### Calculated volume per atom and formation energy of crystals of space group P-6m2

Below are calculated volume per atom and formation energy for 11 crystals of space group P-6m2. The values come from LDA calculations run in GPAW 26.7.0. Unlike the other columns, the mean atomic mass does not come from the calculations but from the formula.

```
crystal    volume per atom (Å³)  formation energy (eV/atom)  mean atomic mass (u)
Al2PN                     15.79                       -0.05                    25
Al2B2As3P                 16.85                        0.38                    41
NbReB4                     9.04                       -0.41                    54
Al3Pt                     15.32                       -0.39                    69
SiSn                      26.16                        0.12                    73
Al2CuPt                   13.88                       -0.44                    78
TaAsCl                    18.85                       -0.59                    97
TaAsBr                    20.01                       -0.41                   112
Rh3Ir                     13.43                        0.02                   125
TaAsI                     21.93                       -0.21                   128
Pd3Ir                     14.05                        0.08                   128
```

The volume per atom ranges from 9.04 Å³ for NbReB4 to 26.16 Å³ for SiSn. There is no clear relation between volume per atom and formation energy in this table. Within one group, the volume per atom rises with each heavier member of the series TaAsCl 18.85 Å³, TaAsBr 20.01 Å³, TaAsI 21.93 Å³.

With LDA, calculated volumes usually fall a little short of measured ones. Densities are correspondingly a little high.